Calculations with PET-OMAD-S+D3(BJ), performed in UPET, yield the mean nearest-neighbour distance and density of the 13 crystals of space group P2_1/c listed below. The mean atomic mass is determined by the formula alone and requires no calculation.

| crystal | mean atomic mass (u) | mean nearest-neighbour distance (Å) | density (g/cm³) |
|---|---|---|---|
| H3CF | 6.8 | 1.1619 | 1.3 |
| NaBH4O4 | 10.2 | 1.1737 | 2.1 |
| HC2 | 8.3 | 1.2031 | 1.5 |
| H2C4SN | 12.0 | 1.2712 | 1.8 |
| SnH20Se2C8Cl4 | 15.3 | 1.3421 | 2.3 |
| SiGeO4 | 27.5 | 1.7819 | 5.4 |
| SnSiO4 | 35.1 | 1.8134 | 6.0 |
| YScAl2O6 | 28.4 | 1.8392 | 4.3 |
| ZnGeN2 | 41.5 | 1.8798 | 5.9 |
| La2MgTiO6 | 44.6 | 2.0544 | 6.1 |
| HfO2 | 70.2 | 2.0559 | 10.5 |
| ZrO2 | 41.1 | 2.0675 | 6.0 |
| CuP2 | 41.8 | 2.1912 | 4.6 |

The mean atomic mass and the mean nearest-neighbour distance tend to rise together across the table. Of La2MgTiO6 and ZrO2, it is La2MgTiO6 that has the higher mean atomic mass (44.6 u, against 41.1 u for ZrO2). Its mean nearest-neighbour distance, however, is smaller: 2.0544 Å against 2.0675 Å. A further exception is HfO2, whose mean atomic mass of 70.2 u is higher than the 41.8 u of CuP2, while its mean nearest-neighbour distance of 2.0559 Å is smaller than that of CuP2 (2.1912 Å). With respect to the mean nearest-neighbour distance, the extremes are CuP2 at 2.1912 Å and H3CF at 1.1619 Å.